Computed maximum atomic spin moment and gap between filled and empty levels of selected point defects in crystals that contain oxygen

The following table gives calculated maximum atomic spin moment and gap between filled and empty levels for 11 point defects in crystals that contain oxygen. The calculations used AM05 and were carried out with VASP. The crystal structures were relaxed beforehand with HSE06.

| crystal | crystal structure | defect | max. spin moment of an atom (μB) | gap between filled and empty levels (eV) |
|---|---|---|---|---|
| Al2O3 | R-3c | Ag-doped, cell of 70 atoms | 0.740 | 0.60 |
| SrCa4O5 | C2/m | P-doped, cell of 30 atoms | 0.312 | 0.00 |
| ZrO2 | P4_2/nmc | Re-doped, cell of 48 atoms | 0.796 | 0.00 |
| LiNbO3 | R3c | In-doped, cell of 40 atoms | 0.419 | 0.20 |
| CaAl2O4 | P2_1/m | Pb-doped, cell of 28 atoms | 0.229 | 0.00 |
| SrRuTeO6 | P312 | F-doped, cell of 27 atoms | 1.230 | 0.00 |
| Y2O3 | C2/m | Sn-doped, cell of 30 atoms | 0.358 | 0.07 |
| Lu2Si2O7 | P4_12_12 | Si vacancy, cell of 43 atoms | 0.720 | 0.58 |
| MgO | rock salt | 12.5% Nb | 2.200 | 0.00 |
| MgWO4 | P2/c | P-doped, cell of 24 atoms | 0.559 | 0.38 |
| BeO | P4_2/mnm | P-doped, cell of 32 atoms | 0.334 | 0.47 |

No systematic connection between the maximum atomic spin moment and the gap between filled and empty levels is apparent in these data.